# Calculated substitution energy, distance to the site's neighbours and change in volume per atom for indium-doped crystals

The numbers below are calculated, not measured: substitution energy, distance to the site's neighbours and change in volume per atom for 9 indium-doped crystals, obtained with SevenNet-l3i5 in SevenNet.

```
crystal     crystal structure                      defect  substitution energy (eV)  mean distance to neighbours (Å)  change in volume (%)
Hf2Al3Cu                 R-3m  In-doped, cell of 24 atoms                     0.789                           2.6717                 1.447
CdS                  wurtzite  In-doped, cell of 36 atoms                     0.080                           2.5207                -0.082
Cu2HgSiTe4              I-42m  In-doped, cell of 40 atoms                    -0.590                           2.8113                 1.642
NbSnS2               P6_3/mmc  In-doped, cell of 32 atoms                    -0.107                           2.8296                -0.239
Al2Pt            antifluorite  In-doped, cell of 24 atoms                     0.673                           2.7170                 1.535
CdHg2S3                  P3m1  In-doped, cell of 24 atoms                     0.115                           2.5320                 0.214
SiGe3                    P3m1  In-doped, cell of 32 atoms                     0.614                           2.6100                 1.487
CrMo3N4                 P-3m1  In-doped, cell of 32 atoms                     2.390                           2.2569                 2.136
Mg2GeSnO6                  R3  In-doped, cell of 40 atoms                     1.298                           2.2010                 0.677
```

In this set, In-doped CrMo3N4 has the highest substitution energy, 2.390 eV, and In-doped Cu2HgSiTe4 the lowest, -0.590 eV. As a rough rule, crystals with a larger distance to the site's neighbours here tend to have a lower substitution energy, though not in every case. For In-doped Hf2Al3Cu and In-doped CdS, the distance to the site's neighbours is 2.6717 Å and 2.5207 Å, and the substitution energy is 0.789 eV and 0.080 eV. Here the crystal with the larger distance to the site's neighbours has the higher substitution energy, against the tendency. We see the same kind of exception with In-doped Al2Pt and In-doped CdHg2S3. Although the distance to the site's neighbours of In-doped Al2Pt is larger (2.7170 Å against 2.5320 Å), its substitution energy is higher: 0.673 eV for In-doped Al2Pt versus 0.115 eV for In-doped CdHg2S3. Splitting the table helps here: 3 crystals contain sulfur, with a mean substitution energy of 0.029 eV, while the others average 0.862 eV.

The defect energies are for neutral defects, with atoms taken from or given to the pure elements.